Volume per atom and effective hole mass of crystals that contain boron

This table holds calculated volume per atom and effective hole mass for 8 crystals that contain boron. The calculations used r2SCAN+rVV10 and were run in the unnamed plane-wave code. Mean atomic mass comes from the chemical formula, not from the calculations.

\begin{tabular}{lrrr}
\hline
crystal & volume per atom (Å³) & hole mass (mₑ) & mean atomic mass (u) \\
\hline
AlBN2 (Pmm2) & 10.8 & 1.8 & 16 \\
AlB3N4 (C2/m) & 8.9 & 1.3 & 14 \\
GaAg2BS4 (I-4) & 18.5 & 0.8 & 53 \\
AlGa2BN4 (Cm) & 9.7 & 0.6 & 29 \\
BP (zinc blende) & 11.6 & 0.3 & 21 \\
BAs (zinc blende) & 13.6 & 0.2 & 43 \\
BSb (zinc blende) & 17.9 & 0.2 & 66 \\
Al3B5P2N6 (P3m1) & 13.1 & 0.1 & 18 \\
\hline
\end{tabular}

GaAg2BS4 has the largest volume per atom in the table, at 18.5 Å³. AlB3N4 has the smallest, at 8.9 Å³. The volume per atom and the mean atomic mass tend to increase together in this table.

Al3B5P2N6 and AlGa2BN4 go against this tendency. Al3B5P2N6 has the larger volume per atom of the two (13.1 Å³ against 9.7 Å³). Yet its mean atomic mass is lower: 18 u against 29 u. The volume per atom grows at each step down the group in the series BP 11.6 Å³, BAs 13.6 Å³, BSb 17.9 Å³.